**Films with (110) faces: density of states near the Fermi level and work function**

This brief covers 6 films with (110) faces. For each, it gives density of states near the Fermi level and work function. The values come from PBE+D2 calculations run in Quantum ESPRESSO. These calculations start from structures relaxed with PBEsol.

```
crystal       crystal structure    film  DOS within 0.2 eV of the Fermi level (states/eV per atom)  work function (eV)
ScN(110)              rock salt  11.1 Å                                                        0.1                3.14
LiAg2Sn(110)            Heusler   4.6 Å                                                        0.3                3.87
Al4Ni(110)                 I4/m  17.3 Å                                                        0.5                4.36
MoSiGe(110)                I4mm  11.5 Å                                                        0.5                4.18
FeCo(110)             CsCl type   9.9 Å                                                        0.6                4.92
CrN(110)              rock salt   4.3 Å                                                        0.7                4.55
```

The density of states near the Fermi level and the work function tend to rise together. Crystals with a higher density of states near the Fermi level mostly have a larger work function. The trend fails for CrN(110) and FeCo(110). By density of states near the Fermi level, CrN(110) is ahead: 0.7 states/eV per atom against 0.6 states/eV per atom. By work function, the result is smaller for CrN(110): 4.55 eV against 4.92 eV. No crystal here exceeds CrN(110) in density of states near the Fermi level, at 0.7 states/eV per atom. None falls below ScN(110), at 0.1 states/eV per atom.